For 12 crystals that contain oxygen, the effective electron mass and effective hole mass were calculated with PBE using GPAW, and the results are given below. These calculations were performed on structures that had already been relaxed at the PBEsol level. The column for the mean atomic mass is derived from the chemical formula of each crystal.

| crystal | structure | electron mass (mₑ) | mean atomic mass (u) | hole mass (mₑ) |
|---|---|---|---|---|
| Zn3CdO4 | Pm | 0.1 | 47 | 0.27 |
| ZrTiPb2O6 | P4mm | 0.9 | 65 | 0.52 |
| ZnO | wurtzite | 0.1 | 41 | 0.44 |
| SiGeO4 | Pmn2_1 | 0.4 | 27 | 1.30 |
| HfO2 | rutile | 0.7 | 70 | 2.01 |
| Nb2O5 | C2/m | 0.6 | 38 | 1.98 |
| ZnSnO3 | R-3 | 0.2 | 46 | 2.57 |
| Mg2ZnCdO4 | Pm | 0.2 | 36 | 0.86 |
| SnSiO4 | Pmn2_1 | 0.3 | 35 | 1.60 |
| TiSnPb2O6 | P4mm | 0.8 | 68 | 0.66 |
| HfGeSn2O8 | Pmmm | 0.2 | 51 | 1.89 |
| TiSnPb2O6 | Pmm2 | 0.6 | 68 | 0.57 |

The effective hole mass ranges from 0.27 mₑ for Zn3CdO4 to 2.57 mₑ for ZnSnO3. When the crystals are ordered by effective hole mass, the values of the effective electron mass show no clear trend.